**Survey of films with (11-20) faces that contain selenium: mean nearest-neighbour distance and minimum direct gap**

Calculations with PBE in VASP 6.6.1 give the mean nearest-neighbour distance and minimum direct gap of the 6 films with (11-20) faces that contain selenium listed below.

| crystal | crystal structure | film | mean nearest-neighbour distance (Å) | minimum direct gap (eV) |
|---|---|---|---|---|
| SnPb2SeS2(11-20) | P3m1 | 8.5 Å | 2.730 | 1.22 |
| Sn2Pb3Se3S2(11-20) | R-3m | 6.4 Å | 2.730 | 0.29 |
| Cd3TeSe2(11-20) | P3m1 | 4.5 Å | 2.641 | 1.89 |
| CdHgSeS(11-20) | R3m | 8.6 Å | 2.560 | 1.03 |
| Zn2TeSe(11-20) | R3m | 6.3 Å | 2.486 | 1.73 |
| MgZnSeS(11-20) | P3m1 | 6.1 Å | 2.379 | 2.67 |

Crystals with a larger minimum direct gap mostly have a smaller mean nearest-neighbour distance. SnPb2SeS2(11-20) and CdHgSeS(11-20) go against the tendency. With 1.22 eV against 1.03 eV, the minimum direct gap of SnPb2SeS2(11-20) is larger, while its mean nearest-neighbour distance, 2.730 Å, is larger than that of CdHgSeS(11-20), 2.560 Å. The largest minimum direct gap belongs to MgZnSeS(11-20) (2.67 eV), the smallest minimum direct gap to Sn2Pb3Se3S2(11-20) (0.29 eV).